Crystals that contain titanium: mean nearest-neighbour distance, density and maximum atomic spin moment

We compute the mean nearest-neighbour distance, density and maximum atomic spin moment of 13 crystals that contain titanium with PBEsol, using VASP, and collect the results in the table.

| crystal | mean nearest-neighbour distance (Å) | density (g/cm³) | max. spin moment of an atom (μB) |
|---|---|---|---|
| HfTiCr2N2 (Pm) | 2.00 | 8.833 | 0.6 |
| TiFeTe4 (P2/m) | 2.61 | 7.147 | 1.1 |
| BaHfTi2O6 (R32) | 2.02 | 7.045 | 0.6 |
| Ti3AlCo4 (Im-3m) | 2.52 | 6.856 | 0.5 |
| Ti2VWSe8 (Cmm2) | 2.45 | 6.309 | 0.7 |
| Ti3Sn (Fm-3m) | 2.82 | 6.306 | 0.8 |
| ZrTi2TaO8 (Cmm2) | 1.98 | 6.044 | 0.4 |
| HfTi2VO8 (P2/m) | 1.95 | 5.866 | 0.9 |
| TiAl6Co6 (P6/mmm) | 2.44 | 5.758 | 0.3 |
| LaTiAl2O6 (Imm2) | 1.94 | 5.533 | 0.9 |
| SrCaTiRuO6 (Pmmm) | 2.08 | 5.340 | 0.1 |
| Ca2TiCrO6 (P4/mmm) | 2.04 | 4.219 | 1.7 |
| Ca6Ti2CoNiO12 (R32) | 2.06 | 4.173 | 2.5 |

The maximum atomic spin moment does not follow the density in any clear way here. The table places Ca6Ti2CoNiO12 at the top in maximum atomic spin moment, with 2.5 μB, and SrCaTiRuO6 at the bottom, with 0.1 μB. The mean maximum atomic spin moment reaches 1.4 μB among the 3 crystals that contain calcium and 0.7 μB among the rest.